Calculated mean nearest-neighbour distance and band gap of crystals that contain magnesium

The table below lists the calculated mean nearest-neighbour distance and band gap of 7 crystals that contain magnesium. All values were obtained with PBE in VASP.

```
crystal     structure  mean nearest-neighbour distance (Å)  band gap (eV)
Mg6GaSn        P4/mmm                               3.0835            0.0
MgAl             Pmma                               2.9577            0.0
Li4Mg2SnPb       R-3m                               2.8933            0.0
MgPbSe2          R-3m                               2.8755            0.8
Mg3Ru2         P4_132                               2.7122            0.0
Ca2MgF6         P-3m1                               2.2313            6.4
MgSnO3           Pnma                               2.0545            2.0
```

Among these crystals, Mg6GaSn has the largest mean nearest-neighbour distance at 3.0835 Å, while MgSnO3 has the smallest at 2.0545 Å. There is a broad tendency for the band gap to be smaller in crystals whose mean nearest-neighbour distance is larger. An exception is MgPbSe2: its mean nearest-neighbour distance is larger than that of Mg3Ru2 (2.8755 Å against 2.7122 Å), yet its band gap is larger (0.8 eV against 0.0 eV).